Exercise: comparing minimum direct gap, maximum zone-centre phonon frequency without LO shift and basal-plane lattice thermal conductivity at 300 K across crystals of space group P-4m2

Using PBEsol as implemented in VASP 6.6.1, the minimum direct gap, maximum zone-centre phonon frequency without LO shift and basal-plane lattice thermal conductivity at 300 K were calculated for 9 crystals of space group P-4m2. The results are shown below.

| crystal | minimum direct gap (eV) | max. phonon at Γ, no LO shift (cm⁻¹) | basal-plane lattice thermal conductivity at 300 K (W/(m K)) |
|---|---|---|---|
| ZnBeS2 | 3.1 | 566 | 33 |
| YScN2 | 1.9 | 578 | 48 |
| ScGa5N6 | 1.9 | 722 | 89 |
| Al3AsP2 | 1.3 | 461 | 44 |
| MgZn3O4 | 1.1 | 595 | 35 |
| Zn3HgS4 | 1.1 | 320 | 5 |
| InAlSb2 | 0.5 | 308 | 14 |
| In4AsP3 | 0.3 | 321 | 36 |
| Ga2SbP | 0.3 | 323 | 25 |

Of the crystals in the table, ScGa5N6 has the highest maximum zone-centre phonon frequency without LO shift, 722 cm⁻¹, and InAlSb2 the lowest, 308 cm⁻¹. Crystals with a higher maximum zone-centre phonon frequency without LO shift mostly have a higher basal-plane lattice thermal conductivity at 300 K as well. Check ZnBeS2 and In4AsP3 for yourself. ZnBeS2 has the higher maximum zone-centre phonon frequency without LO shift (566 cm⁻¹, against 321 cm⁻¹ for In4AsP3), yet its basal-plane lattice thermal conductivity at 300 K (33 W/(m K)) is lower than that of In4AsP3 (36 W/(m K)). Of the crystals in the table, 3 contain phosphorus. Their mean maximum zone-centre phonon frequency without LO shift is 368 cm⁻¹, compared with 515 cm⁻¹ for all the others.